We report the formation energy, density, maximum zone-centre phonon frequency without LO shift and minimum optical phonon frequency of 11 crystals of space group P4mm. The values were obtained from SevenNet-l3i5 calculations in SevenNet 0.13.0.

```
crystal     formation energy (eV/atom)  density (g/cm³)  max. phonon at Γ, no LO shift (cm⁻¹)  min. optical phonon at Γ (cm⁻¹)
Ba2VPN4                          -0.59             5.52                                738.25                           -510.8
CaSn2PbO6                        -1.73             6.87                                676.86                            -42.1
ZrTiNb2N4                        -1.31             7.18                                621.59                            104.9
Ba3ZrTi2S9                       -1.68             4.12                                413.56                            -81.6
Nb2V2SiGe                        -0.56             7.06                                391.75                            102.3
Fe3NiPtRu                        -0.06            11.37                                375.48                             92.5
PdPt2Si3                         -0.55            10.87                                366.52                             35.8
AlCoAgPt                         -0.15            11.34                                318.08                             75.3
Mn3Co3Sn2                         0.07             8.89                                283.76                             94.4
CoNiPtRu3                         0.13            12.75                                252.82                             65.8
NiCu2Ir                           0.11            12.53                                208.44                             83.5
```

Of all crystals listed, CoNiPtRu3 has the highest density (12.75 g/cm³), while Ba3ZrTi2S9 has the lowest density (4.12 g/cm³). There is a tendency for the density to be higher where the formation energy is higher.

The tendency does not hold for Mn3Co3Sn2 and AlCoAgPt. Although Mn3Co3Sn2 has a higher formation energy, 0.07 eV/atom compared with -0.15 eV/atom, its density of 8.89 g/cm³ is lower than the 11.34 g/cm³ of AlCoAgPt. The mean density is 12.22 g/cm³ among the 3 crystals that contain nickel and 7.73 g/cm³ among the others. A similar formation energy does not guarantee a similar density. Nb2V2SiGe and PdPt2Si3 have a formation energy of -0.56 eV/atom and -0.55 eV/atom but a density of 7.06 g/cm³ and 10.87 g/cm³. Negative entries in the table denote imaginary phonon frequencies. An imaginary frequency shows that the structure is not stable in this form.